Unnamed-code calculations with PBEsol give the electronic permittivity, minimum optical phonon frequency, density and static permittivity of the 6 crystals that contain sulfur listed here.

```
crystal            electronic relative permittivity  min. optical phonon at Γ (cm⁻¹)  density (g/cm³)  static relative permittivity
LiHS (Ama2)                                    3.28                           125.86            1.456                          5.33
BaNa2SiS4 (I-42m)                              4.41                            75.59            2.939                         10.39
LiGaSnS4 (I-4)                                 5.63                            93.78            3.370                          8.74
Cu2SiS3 (Cmc2_1)                               9.14                            67.45            4.079                         10.79
ZnS (wurtzite)                                 6.02                            69.10            4.209                          8.83
AlAuS2 (P6_3/mmc)                              8.12                            32.89            6.276                         10.65
```

A higher density tends to go with a lower minimum optical phonon frequency. The trend does not hold for LiGaSnS4 and BaNa2SiS4: with a higher density (3.370 g/cm³ against 2.939 g/cm³), LiGaSnS4 has a higher minimum optical phonon frequency (93.78 cm⁻¹ against 75.59 cm⁻¹). The density is highest for AlAuS2, at 6.276 g/cm³, and lowest for LiHS, at 1.456 g/cm³.